This table brings together the maximum shift of a host atom and outward shift of the neighbours of 11 point defects in crystals that contain molybdenum. The numbers come from calculations with EAM in LAMMPS.

| crystal | crystal structure | defect | max. shift of a host atom (Å) | mean outward shift of neighbours (Å) |
|---|---|---|---|---|
| WMo8 | I4/mmm | W-on-Mo antisite (next to 8 Mo), cell of 27 atoms | 0.0 | 0.003 |
| ZrMo2 | I4_1/amd | Mo vacancy, −0.8% biaxial strain in the (001) plane, cell of 23 atoms | 0.1 | −0.119 |
| WMo | C2/m | W-on-Mo antisite (next to 4 Mo and 4 W), cell of 24 atoms | 0.0 | 0.002 |
| TaWMo | I4mm | W vacancy, cell of 26 atoms | 0.1 | −0.005 |
| W2Mo | CdI2 type | W-on-Mo antisite, cell of 27 atoms | 0.0 | 0.002 |
| WMo5 | P4/mmm | Mo vacancy (site 2 of 3), cell of 23 atoms | 0.1 | −0.040 |
| Ta3WMo2 | Amm2 | Ta vacancy (next to 2 Mo, 4 Ta and 2 W), cell of 35 atoms | 0.1 | −0.061 |
| AgMo3 | P2/m | Mo-on-Ag antisite, cell of 24 atoms | 0.0 | −0.022 |
| WMo7 | Im-3m | Mo-on-W antisite, cell of 32 atoms | 0.0 | −0.004 |
| TaWMo2 | Heusler | Ta vacancy, cell of 31 atoms | 0.1 | −0.050 |
| CoMo15 | Pm-3m | Mo vacancy (site 1 of 4), cell of 31 atoms | 0.1 | −0.052 |

Sorting the table by outward shift of the neighbours shows that the maximum shift of a host atom mostly goes the other way, so a larger outward shift of the neighbours tends to go with a smaller maximum shift of a host atom. Compare the W vacancy in TaWMo with the Mo-on-Ag antisite in AgMo3: the outward shift of the neighbours is larger for the W vacancy in TaWMo (−0.005 Å against −0.022 Å), while the maximum shift of a host atom is larger (0.1 Å against 0.0 Å).